## Table of band gap and formation energy for crystals of space group Amm2 that contain sulfur

This table collects the band gap and formation energy of 12 crystals of space group Amm2 that contain sulfur. The values come from r2SCAN calculations carried out in GPAW. The mean atomic mass is not a computed result. It follows from the chemical formula.

\begin{tabular}{lrrr}
\hline
crystal & band gap (eV) & formation energy (eV/atom) & mean atomic mass (u) \\
\hline
GaCuS2 & 0.00 & -0.627 & 49.3 \\
CsK5S6 & 1.83 & -1.129 & 43.4 \\
Zr3HfS8 & 1.17 & -1.595 & 59.1 \\
CsRbCu2S4 & 1.05 & -0.707 & 59.2 \\
CdAu2GeS4 & 0.00 & -0.185 & 88.4 \\
Al8SiCS2N4 & 0.00 & -0.822 & 23.5 \\
Cs2Y2Hg2Se5S & 1.98 & -1.487 & 106.0 \\
Ag5PS4Cl2 & 1.82 & -0.405 & 64.1 \\
K5PS4Cl2 & 3.23 & -1.489 & 35.5 \\
Cu3SbS4 & 0.00 & -0.269 & 55.1 \\
Cd2Pb2TeSeS2 & 1.02 & -0.548 & 113.7 \\
Mg3ZnTeSe2S & 1.44 & -1.172 & 57.0 \\
\hline
\end{tabular}

Crystals that contain copper, 3 in number, show a mean band gap of 0.35 eV, while the others show 1.39 eV. A higher formation energy generally goes with a smaller band gap. Compare Ag5PS4Cl2 and Al8SiCS2N4. The formation energy is higher for Ag5PS4Cl2 (-0.405 eV/atom) than for Al8SiCS2N4 (-0.822 eV/atom), while the band gap is larger for Ag5PS4Cl2 (1.82 eV) than for Al8SiCS2N4 (0.00 eV).